Table of density, density of states near the Fermi level and mean nearest-neighbour distance for crystals that contain carbon

For 15 crystals that contain carbon, density, density of states near the Fermi level and mean nearest-neighbour distance were computed with PBE, using VASP 6.6.1, and are collected below. Unlike the other columns, the mean atomic mass was not obtained from the calculations. It follows from the formula.

```
crystal              density (g/cm³)  DOS within 0.2 eV of the Fermi level (states/eV per atom)  mean atomic mass (u)  mean nearest-neighbour distance (Å)
Si7C (Amm2)                      2.5                                                        0.1                 26.08                                 2.15
CoNiC2 (Amm2)                    7.3                                                        0.7                 35.41                                 1.70
Ti2NbMoC4 (R3m)                  6.6                                                        0.4                 41.58                                 2.18
Ga2CO (P3m1)                     5.4                                                        0.1                 41.86                                 1.99
Ti2TaNbC4 (P4/mmm)               8.1                                                        0.3                 52.20                                 2.19
ZrNb2CN2 (P-3m1)                 7.7                                                        0.4                 52.84                                 2.24
Hf2Ti3C2N3 (I4/mmm)              8.6                                                        0.4                 56.66                                 2.13
TaNb2VC4 (R3m)                   9.0                                                        0.4                 58.22                                 2.19
Hf2VCN2 (P3m1)                  11.3                                                        0.4                 74.66                                 2.18
Ge2Sn5C3 (P3m1)                  6.0                                                        0.2                 77.48                                 2.38
VWAsC (R3m)                     10.3                                                        0.6                 80.43                                 2.23
HfTa3NbC5 (Imm2)                12.7                                                        0.3                 87.43                                 2.24
Ta5C2N3 (R-3m)                  14.7                                                        0.4                 97.08                                 2.21
TaWPC (P3m1)                    10.5                                                        0.9                101.94                                 2.19
Bi2SeC (Cm)                      9.1                                                        0.1                127.24                                 2.54
```

The largest mean nearest-neighbour distance in the table belongs to Bi2SeC (2.54 Å), the smallest mean nearest-neighbour distance to CoNiC2 (1.70 Å). Crystals with a higher mean atomic mass tend to have a larger mean nearest-neighbour distance as well, though not in every case. Compared with ZrNb2CN2, TaWPC has a higher mean atomic mass, 101.94 u against 52.84 u, and nevertheless a smaller mean nearest-neighbour distance, 2.19 Å against 2.24 Å.